### Table of volume per atom, density of states near the Fermi level and density for crystals that contain molybdenum

This table lists the volume per atom, density of states near the Fermi level and density of 9 crystals that contain molybdenum, which I calculated with LDA in SIESTA.

| crystal | structure | volume per atom (Å³) | DOS within 0.2 eV of the Fermi level (states/eV per atom) | density (g/cm³) |
|---|---|---|---|---|
| MoB2 | P6/mmm | 8.5 | 0.48 | 7.6 |
| Ti2Nb2MoC5 | R-3m | 10.3 | 0.33 | 7.1 |
| HfTi2MoC4 | C2/m | 10.3 | 0.32 | 8.4 |
| TaRe2Mo2P5 | Amm2 | 14.1 | 0.49 | 10.6 |
| MoP2 | C2/m | 14.2 | 0.22 | 6.2 |
| Pt4Mo | I4/m | 14.7 | 0.87 | 19.8 |
| NbMo2Ge6 | C222 | 15.0 | 0.38 | 8.8 |
| NbMo | Imm2 | 16.1 | 0.59 | 9.8 |
| Nb3Mo | Fm-3m | 16.6 | 1.00 | 9.4 |

The density is highest for Pt4Mo, at 19.8 g/cm³, and lowest for MoP2, at 6.2 g/cm³. Crystals with a higher density mostly have a higher density of states near the Fermi level as well. Against this tendency, the density of states near the Fermi level of TaRe2Mo2P5 (0.49 states/eV per atom) is lower than that of Nb3Mo (1.00 states/eV per atom), although TaRe2Mo2P5 has a higher density (10.6 g/cm³ against 9.4 g/cm³).